The table below lists the work function and density of states near the Fermi level of 10 films that contain titanium, all calculated with PBE in VASP. These calculations start from structures that had already been relaxed with another method, LDA.

| crystal | crystal structure | film | work function (eV) | DOS within 0.2 eV of the Fermi level (states/eV per atom) |
|---|---|---|---|---|
| TiMo(100) | Cmmm | 10.9 Å | 3.69 | 1.3 |
| Ti2Ta5W7(100) | – | 11 Å, Ti at the surface | 3.78 | 1.1 |
| TiCu(110) | P4/mmm | 7.4 Å | 3.84 | 1.5 |
| Ti2Ag(110) | I4/mmm | 4.0 Å | 3.85 | 1.5 |
| TiB(001) | Pnma | 4.5 Å | 3.86 | 1.0 |
| TiSi(001) | Pnma | 7.4 Å | 4.07 | 1.0 |
| TiTaAl4(010) | Amm2 | 3.9 Å | 4.17 | 0.7 |
| TiSi2(001) | Cmcm | 7.1 Å | 4.44 | 0.4 |
| Ti3Ir3Se2O10(100) | – | 10 Å, Se at the surface | 5.77 | 0.6 |
| TiIrO4(100) | – | 10 Å, O at the surface | 5.79 | 0.6 |

Of all the crystals here, TiIrO4(100) has the largest work function (5.79 eV) and TiMo(100) the smallest (3.69 eV). Crystals with a larger work function tend to have a lower density of states near the Fermi level, though not in every case. Not every crystal fits. Ti2Ag(110) has a work function of 3.85 eV and Ti2Ta5W7(100) one of 3.78 eV, so the work function of Ti2Ag(110) is larger. Yet the density of states near the Fermi level of Ti2Ag(110) is higher: 1.5 states/eV per atom against 1.1 states/eV per atom. A similar work function does not guarantee a similar density of states near the Fermi level. TiCu(110) and TiB(001) are close in work function (3.84 eV and 3.86 eV) yet differ clearly in density of states near the Fermi level (1.5 states/eV per atom and 1.0 states/eV per atom).